The Fermi velocity and density of states near the Fermi level shown here for 6 crystals that contain nickel come from r2SCAN+rVV10 calculations run in VASP. Structures used here come from an earlier relaxation with PBE+D3(BJ). The column for mean atomic mass is derived from the formula alone.

| crystal | mean Fermi velocity (×10⁵ m/s) | DOS within 0.2 eV of the Fermi level (states/eV per atom) | mean atomic mass (u) |
|---|---|---|---|
| NiPtTe2 (R3m) | 7.4 | 0.488 | 127 |
| NiPtSe2 (R3m) | 6.0 | 0.543 | 103 |
| NiPtS2 (R3m) | 5.3 | 0.543 | 79 |
| NiTe2 (CdI2 type) | 6.2 | 0.500 | 105 |
| NiS (P4/nmm) | 3.6 | 0.988 | 45 |
| Ni2TeS (R3m) | 5.4 | 0.544 | 69 |

With 7.4 ×10⁵ m/s, NiPtTe2 has the highest Fermi velocity listed, while NiS has the lowest at 3.6 ×10⁵ m/s. Where the mean atomic mass is higher, the Fermi velocity tends to be higher too. Not every pair follows this. For NiPtS2, the mean atomic mass is higher than for Ni2TeS (79 u against 69 u), but the Fermi velocity is lower (5.3 ×10⁵ m/s against 5.4 ×10⁵ m/s). Averaged over the 3 crystals that contain sulfur, the Fermi velocity is 4.8 ×10⁵ m/s. For the rest it is 6.5 ×10⁵ m/s.